**Crystals of space group I-4m2 that contain nitrogen compared by volume per atom and formation energy**

The table lists volume per atom and formation energy for 12 crystals of space group I-4m2 that contain nitrogen, calculated with PBEsol in VASP 6.6.1.

```
crystal     volume per atom (Å³)  formation energy (eV/atom)
Ga2InSbN2                  17.66                        0.06
AlIn2Sb2N                  25.42                        0.16
ScAlIn2N4                  11.29                       -0.66
Al2InSb5N8                 15.47                        0.29
YAlGa2N4                   10.72                       -0.72
Zr2Mo2CN                   14.10                       -0.56
AlIn2PN2                   16.14                       -0.34
Ca2LaTaN4                  14.06                       -1.25
Ta4CN2                     11.81                       -0.94
ScGaIn2N4                  11.55                       -0.42
B7AsN6                      7.11                       -0.89
Ga2InSb2N                  23.30                        0.19
```

- The volume per atom and the formation energy tend to rise together: a larger volume per atom usually comes with a higher formation energy.
- An exception appears with Ca2LaTaN4 (volume per atom 14.06 Å³, formation energy -1.25 eV/atom) and ScAlIn2N4 (volume per atom 11.29 Å³, formation energy -0.66 eV/atom): the crystal with the larger volume per atom, Ca2LaTaN4, has the lower formation energy.
- For the 4 crystals that contain antimony, the mean formation energy is 0.17 eV/atom. For all other crystals it is -0.72 eV/atom.
- The formation energy ranges from -1.25 eV/atom for Ca2LaTaN4 up to 0.29 eV/atom for Al2InSb5N8.